For 9 point defects in crystals that contain silicon we calculated the maximum gap near the Fermi level, change in volume per atom and distance to the site's neighbours with PBE, using GPAW 26.7.0. The results are collected in the table below.

| crystal | crystal structure | defect | max. gap near the Fermi level (eV) | change in volume (%) | mean distance to neighbours (Å) |
|---|---|---|---|---|---|
| Si3N4 | I-43d | S-doped, cell of 28 atoms | 2.94 | 4.65 | 2.1400 |
| HfSiC2 | P3m1 | 5.56% P | 0.72 | 3.02 | 2.3734 |
| TiSiC2 | P6_3mc | 12.5% Sb | 1.03 | 2.86 | 2.1193 |
| Si2Ge | P3m1 | In-doped, cell of 24 atoms | 0.21 | 1.94 | 2.5486 |
| SiC | wurtzite | Ga-doped, cell of 36 atoms | 2.26 | 1.29 | 2.0348 |
| SiGe | Pm | Ga-doped, cell of 24 atoms | 0.33 | 1.00 | 2.4354 |
| Si | diamond | As-doped, cell of 54 atoms | 0.47 | 0.03 | 2.4532 |
| Si7GeSn2 | Cm | 3.57% B | 0.32 | -2.33 | 2.1870 |
| Si7Ge3 | R3m | B-doped, cell of 30 atoms | 0.48 | -2.89 | 2.1215 |

Sorting by distance to the site's neighbours and by maximum gap near the Fermi level gives broadly opposite orders, since crystals with a larger distance to the site's neighbours tend to have a smaller maximum gap near the Fermi level. When S-doped Si3N4 and TiSiC2 with 12.5% Sb are compared, the tendency is reversed: S-doped Si3N4 has the larger distance to the site's neighbours, 2.1400 Å against 2.1193 Å, yet its maximum gap near the Fermi level is larger, 2.94 eV against 1.03 eV. As-doped Si and Si7GeSn2 with 3.57% B form a further exception. As-doped Si has 2.4532 Å for its distance to the site's neighbours and Si7GeSn2 with 3.57% B has 2.1870 Å, so the distance to the site's neighbours of As-doped Si is larger. Even so, As-doped Si has a maximum gap near the Fermi level of 0.47 eV, which is larger than the 0.32 eV of Si7GeSn2 with 3.57% B. Splitting the table by whether the crystals contain germanium gives a mean maximum gap near the Fermi level of 0.34 eV for those 4 crystals and 1.48 eV for the rest. The maximum gap near the Fermi level spans a range from 0.21 eV for In-doped Si2Ge up to 2.94 eV for S-doped Si3N4. Compare S-doped Si3N4 (distance to the site's neighbours 2.1400 Å) with B-doped Si7Ge3 (distance to the site's neighbours 2.1215 Å). The distance to the site's neighbours is nearly the same, yet the maximum gap near the Fermi level is 2.94 eV in one case and 0.48 eV in the other.